**Mean nearest-neighbour distances for a set of crystals of two elements**

For 10 crystals of two elements, the mean nearest-neighbour distances were calculated with PBE+D3(BJ)+SOC, using VASP, and the results are collected in the following table. The column of mean atomic masses was derived from the formulas, not from the calculations.

\begin{tabular}{lrrr}
\hline
crystal & structure & mean nearest-neighbour distance (Å) & mean atomic mass (u) \\
\hline
MgPb & WC type & 3.2331 & 116 \\
SiC3 & P-6m2 & 1.6331 & 16 \\
HgPb & WC type & 3.3140 & 204 \\
CuSn & NiAs type & 2.5941 & 91 \\
SnC3 & P-6m2 & 1.8800 & 39 \\
GeC3 & P-6m2 & 1.7086 & 27 \\
CdSe & zinc blende & 2.6514 & 96 \\
CdTe & zinc blende & 2.8258 & 120 \\
CdPb & WC type & 3.3095 & 160 \\
InSb & zinc blende & 2.8349 & 118 \\
\hline
\end{tabular}

On the whole, a larger mean nearest-neighbour distance is accompanied by a higher mean atomic mass, though some exceptions occur. If MgPb is compared with CdTe, the tendency is seen to be reversed. The mean nearest-neighbour distance of MgPb (3.2331 Å) is larger than that of CdTe (2.8258 Å), whereas its mean atomic mass (116 u) is lower than that of CdTe (120 u). Of the crystals listed, HgPb has the largest mean nearest-neighbour distance (3.3140 Å), while SiC3 has the smallest mean nearest-neighbour distance (1.6331 Å). If one element is taken down its group as in SiC3 1.6331 Å, GeC3 1.7086 Å, SnC3 1.8800 Å, each step is accompanied by a rise in mean nearest-neighbour distance.